### Calculated elastic constant C13, mean nearest-neighbour distance, elastic constant C11 and formation energy of crystals that contain bismuth

The table below lists the elastic constant C13, mean nearest-neighbour distance, elastic constant C11 and formation energy of 9 crystals that contain bismuth, all calculated with PBE+D3(BJ) in GPAW.

```
crystal    structure  C13 (GPa)  mean nearest-neighbour distance (Å)  C11 (GPa)  formation energy (eV/atom)
BaLiBi         P-62m      21.64                                 3.28         42                       -0.83
BiAsTe2Se        R3m      28.49                                 2.92         93                       -0.16
Bi2Te3          R-3m      27.43                                 3.10         75                       -0.22
Bi2Se3          R-3m      25.82                                 2.90         88                       -0.40
Bi2S3           R-3m      21.72                                 2.78         95                       -0.48
BiSbTe3          R3m      26.83                                 3.06         78                       -0.17
BiSbI6            R3       5.97                                 3.04         25                       -0.74
BiTe           P-3m1      29.27                                 3.10         77                       -0.19
BiI3           P-31m       4.89                                 3.10         25                       -0.80
```

There is a tendency, rather than a strict rule, for a higher elastic constant C11 to accompany a smaller mean nearest-neighbour distance. One case running against this is BiTe, whose elastic constant C11 (77 GPa) exceeds that of BiSbI6 (25 GPa) while its mean nearest-neighbour distance (3.10 Å) is larger than that of BiSbI6 (3.04 Å). Consider Bi2S3 95 GPa, Bi2Se3 88 GPa, Bi2Te3 75 GPa. Here a single element moves down its group, and with each step the elastic constant C11 becomes smaller.